### Crystals that contain magnesium: elastic constant C12, elastic constant C44 and density

Each row is one of 9 crystals that contain magnesium. The columns give elastic constant C12, elastic constant C44 and density. Every value was calculated with SevenNet-0, using SevenNet 0.13.0.

```
crystal             C12 (GPa)  C44 (GPa)  density (g/cm³)
MgSc2N2F2 (F-43m)        81.6      36.58              3.1
Mg2Al3GaO8 (R-3m)       115.6      69.73              3.9
MgMn2F6 (P-3m1)          73.9      50.71              4.0
LiMg2Co3O8 (R3m)         74.9      30.90              4.3
MgCuO2 (P-6m2)          138.0      63.76              4.4
MgHgS2 (R-3m)            20.6       0.55              4.8
MgZnSe2 (P4/mmm)         39.4      35.58              5.1
MgZnCd3Te5 (R3m)         28.4       9.78              5.1
MgZn5Cd2Te8 (P3m1)       33.2      11.00              5.2
```

The density and the elastic constant C12 tend to move in opposite directions. Crystals with a higher density mostly have a lower elastic constant C12. MgCuO2 goes against this trend. Its density is higher than that of MgSc2N2F2, 4.4 g/cm³ against 3.1 g/cm³. Yet its elastic constant C12 is higher, 138.0 GPa against 81.6 GPa. For density, MgZn5Cd2Te8 leads with 5.2 g/cm³. MgSc2N2F2 comes last with 3.1 g/cm³.